For 16 films that contain germanium, the table gives the electron affinity, ionisation energy and band gap as we calculate them with optB86b-vdW, using VASP. The crystal structures come from an earlier relaxation with PBE.

| crystal | crystal structure | film | electron affinity (eV) | ionisation energy (eV) | band gap (eV) |
|---|---|---|---|---|---|
| SiGe3(11-20) | P3m1 | 12.0 Å, H-capped | 3.715 | 4.561 | 0.85 |
| SiGe(110) | zinc blende | 15.9 Å, H-capped | 3.674 | 4.609 | 0.94 |
| Ge3Sn(11-20) | R3m | 8.5 Å, H-capped | 4.034 | 4.629 | 0.60 |
| SiGe2Sn(11-20) | R3m | 8.4 Å, H-capped | 3.809 | 4.715 | 0.91 |
| Si2Ge(100) | C2/m | 11.8 Å, H-capped | 3.716 | 4.715 | 1.00 |
| SiGeSn2(110) | Imm2 | 12.4 Å, H-capped | 4.223 | 4.774 | 0.55 |
| Si2GeC(11-20) | P3m1 | 7.1 Å | 4.517 | 4.875 | 0.36 |
| Sc2GeTe3Se(100) | Imm2 | 14.5 Å | 4.394 | 4.910 | 0.52 |
| ZnGeAsP(11-20) | R3m | 8.0 Å | 4.807 | 5.062 | 0.25 |
| ZnGeAs2(110) | I-42d | 6.1 Å | 4.985 | 5.143 | 0.16 |
| ZnGeP2(110) | I-42d | 9.7 Å | 4.726 | 5.478 | 0.75 |
| ZrGeO4(100) | I-4m2 | 7.7 Å | 4.207 | 6.845 | 2.64 |
| SiGeO4(100) | P2_1 | 13.2 Å | 6.013 | 7.081 | 1.07 |
| In2Ge2O7(110) | C2/m | 5.3 Å | 6.075 | 7.593 | 1.52 |
| HfGeO4(100) | Cmmm | 13.1 Å | 7.042 | 8.079 | 1.04 |
| GeO2(0001) | P3_221 | 9.6 Å | 5.168 | 8.431 | 3.26 |

The electron affinity tends to rise with the ionisation energy: where the ionisation energy is higher, the electron affinity is mostly larger too. ZrGeO4(100) and Si2GeC(11-20) go against this tendency. The ionisation energy of ZrGeO4(100) is higher (6.845 eV against 4.875 eV), yet its electron affinity is smaller (4.207 eV against 4.517 eV). The comparison of GeO2(0001) with In2Ge2O7(110) gives a further exception. Although GeO2(0001) has the higher ionisation energy, with 8.431 eV against 7.593 eV, its electron affinity (5.168 eV) is smaller than the value for In2Ge2O7(110) (6.075 eV).